Elastic constant C13, mean nearest-neighbour distance and density of crystals of two elements

For 11 crystals of two elements, the elastic constant C13, mean nearest-neighbour distance and density given below were obtained from MACE-MPA-0+D3(BJ) calculations performed in MACE 0.3.16.

| crystal | structure | C13 (GPa) | mean nearest-neighbour distance (Å) | density (g/cm³) |
|---|---|---|---|---|
| AlN | wurtzite | 98.4 | 1.8896 | 3.3 |
| SI2 | rutile | 0.7 | 2.6804 | 4.3 |
| AgCl | wurtzite | 35.4 | 2.5848 | 4.4 |
| InS | P6_3/mmc | 10.7 | 2.5325 | 4.5 |
| GaSe | P6_3mc | 15.1 | 2.4493 | 5.0 |
| ZnSe | wurtzite | 40.0 | 2.4597 | 5.2 |
| ZnSe | P4/nmm | 18.8 | 2.5234 | 5.3 |
| GaTe | P6_3mc | 13.8 | 2.5471 | 5.6 |
| InO | I4/mmm | 47.4 | 2.2105 | 5.8 |
| ZrO2 | P4_2/nmc | 78.3 | 2.0891 | 5.9 |
| CdO | wurtzite | 84.8 | 2.2071 | 6.4 |

For the majority of entries, a larger mean nearest-neighbour distance is accompanied by a lower elastic constant C13. AgCl and InS run counter to this trend. The mean nearest-neighbour distance is 2.5848 Å for AgCl and 2.5325 Å for InS, whereas the elastic constant C13 is 35.4 GPa and 10.7 GPa, so that the elastic constant C13 of AgCl is higher despite its larger mean nearest-neighbour distance.